Calculated values of surface energy and electron affinity are given below for 15 films with (11-20) faces. All calculations used WC and were run in SIESTA.

\begin{tabular}{lrrrr}
\hline
crystal & crystal structure & film & surface energy (J/m²) & electron affinity (eV) \\
\hline
MgZn2N2(11-20) & P-3m1 & 8.3 Å & 2.086 & 4.4 \\
MgSnN2(11-20) & P-6m2 & 7.5 Å & 1.141 & 4.5 \\
LaOF(11-20) & R-3m & 6.0 Å & 1.026 & 0.4 \\
Li2ZnCdP2(11-20) & R3m & 6.3 Å & 0.737 & 3.4 \\
AlInAs2(11-20) & R3m & 6.3 Å & 0.707 & 4.7 \\
Mg2Zn2SeS3(11-20) & P3m1 & 5.9 Å & 0.603 & 3.0 \\
Si2GeC(11-20) & P3m1 & 6.8 Å & 0.523 & 4.3 \\
In2PN(11-20) & P3m1 & 7.8 Å & 0.510 & 4.5 \\
GaInAsP(11-20) & R3m & 4.0 Å & 0.500 & 3.5 \\
CdZnS2(11-20) & P3m1 & 5.9 Å & 0.478 & 3.5 \\
Zn2TeS(11-20) & R3m & 6.1 Å & 0.379 & 3.7 \\
ZnCdTeSe(11-20) & R3m & 8.8 Å & 0.366 & 3.8 \\
CaHgI2F2(11-20) & R-3m & 5.9 Å & 0.290 & 3.7 \\
MgGeSb2(11-20) & P3m1 & 8.9 Å & 0.285 & 4.5 \\
SnPbTeS(11-20) & R3m & 4.3 Å & 0.279 & 3.4 \\
\hline
\end{tabular}

The surface energy ranges from 0.279 J/m² for SnPbTeS(11-20) to 2.086 J/m² for MgZn2N2(11-20). The surface energy shows no clear dependence on the electron affinity in these results.